This table gives gap between filled and empty levels and maximum atomic spin moment for 6 point defects in crystals that contain copper. The values are not measured. They were calculated with r2SCAN, using the unnamed plane-wave code. All structures had first been relaxed with PBE. The properties were then calculated with another method.

```
crystal	crystal structure	defect	gap between filled and empty levels (eV)	max. spin moment of an atom (μB)
AlGaCu2O4	P-3m1	Hg-doped, cell of 32 atoms	0.03	0.2
Cr4AlCuS8	F-43m	Co-doped, cell of 28 atoms	0.78	2.8
CuAg3I4	P-43m	H interstitial, cell of 33 atoms	0.17	0.1
AlInCu2O4	P-3m1	Cu vacancy, cell of 31 atoms	0.00	0.2
CsCu2I3	Cmcm	I vacancy (4-fold site), cell of 23 atoms	0.21	0.1
Ba2NaCu2AgO4	P-1	Ag-on-Ba antisite, cell of 30 atoms	0.00	0.2
```

The mean gap between filled and empty levels is 0.01 eV for the 3 crystals that contain oxygen and 0.39 eV for the crystals that do not. There is no clear trend linking the maximum atomic spin moment to the gap between filled and empty levels in this set of crystals.